### Crystals that contain titanium, band gap and effective electron mass

The following 12 crystals that contain titanium are listed with their band gap and effective electron mass, as calculated in VASP with AM05. Structures: relaxed with PBEsol prior to these calculations.

```
crystal             band gap (eV)  electron mass (mₑ)
TiO2 (P6_422)                 3.4               1.148
TiSiSn2O8 (P3m1)              3.1               0.732
TiO2 (C2/m)                   2.8               1.976
TiSnPb2O6 (R3m)               2.6               0.871
Sr3Zr2TiO9 (Cmmm)             2.5               0.647
HfTi2Pb3O9 (Cmmm)             2.0               0.714
ZrTi2Pb3O9 (Cmmm)             2.0               0.678
BaSrTi2O6 (P4mm)              1.8               0.567
BaSrTi2O6 (P4/mmm)            1.8               0.556
Ba2CaTi3O9 (Cmmm)             1.7               0.543
Li2TiWO6 (P4/m)               1.5               0.478
HfTiSiSnO8 (Pmmm)             1.4               0.839
```

- As a tendency, band gap is larger in crystals whose effective electron mass is larger.
- Compare HfTiSiSnO8 and Sr3Zr2TiO9: effective electron mass 0.839 mₑ against 0.647 mₑ, band gap 1.4 eV against 2.5 eV. Here the larger effective electron mass comes with a band gap that is smaller.
- Effective electron mass: maximum 1.976 mₑ (TiO2 (C2/m)), minimum 0.478 mₑ (Li2TiWO6).